### Computed formation energy, effective electron mass and volume per atom for crystals of three elements

This entry records the formation energy, effective electron mass and volume per atom of 6 crystals of three elements. The values came from RPBE calculations run in SIESTA.

```
crystal,formation energy (eV/atom),electron mass (mₑ),volume per atom (Å³)
BaZrO3 (cubic perovskite),-3.3297,0.52,15.47
MgMnF4 (Cmmm),-3.1591,0.51,12.92
HfSiO4 (F-43m),-2.8687,0.51,23.76
Ba2Br2O (Cmmm),-2.4265,0.72,33.03
AlInO3 (R3c),-2.0643,0.26,10.75
MgZnO2 (R-3m),-1.9847,0.26,10.25
```

Of the crystals in the table, Ba2Br2O had the largest volume per atom (33.03 Å³) and MgZnO2 the smallest volume per atom (10.25 Å³). Crystals with a larger effective electron mass mostly had a larger volume per atom as well. Against this tendency, the volume per atom of BaZrO3 (15.47 Å³) was smaller than that of HfSiO4 (23.76 Å³), even though BaZrO3 had the larger effective electron mass (0.52 mₑ against 0.51 mₑ).